# Crystals with the wurtzite structure and their band gaps

Table entries give the band gaps for 12 crystals with the wurtzite structure. These values come from B3LYP calculations carried out in VASP 6.6.1. The geometries used here come from an earlier relaxation with PBEsol. Unlike the other columns, the mean atomic mass comes from the formula alone.

```
crystal  band gap (eV)  mean atomic mass (u)
AlN               6.15                 20.49
MgO               5.59                 20.15
MgSe              4.09                 51.64
ZnO               2.89                 40.69
ZnSe              2.81                 72.18
ZnTe              2.58                 96.49
BP                2.48                 20.89
SnC               2.26                 65.36
CdTe              1.89                120.00
CdSe              1.86                 95.69
CdO               1.46                 64.20
GaSb              1.09                 95.74
```

The table shows a tendency for the band gap to decrease as the mean atomic mass increases. The tendency does not hold for ZnTe and CdO: ZnTe has the higher mean atomic mass, 96.49 u against 64.20 u, but a larger band gap, 2.58 eV against 1.46 eV. The 3 crystals that contain cadmium have a mean band gap of 1.74 eV. For the others, the mean is 3.33 eV.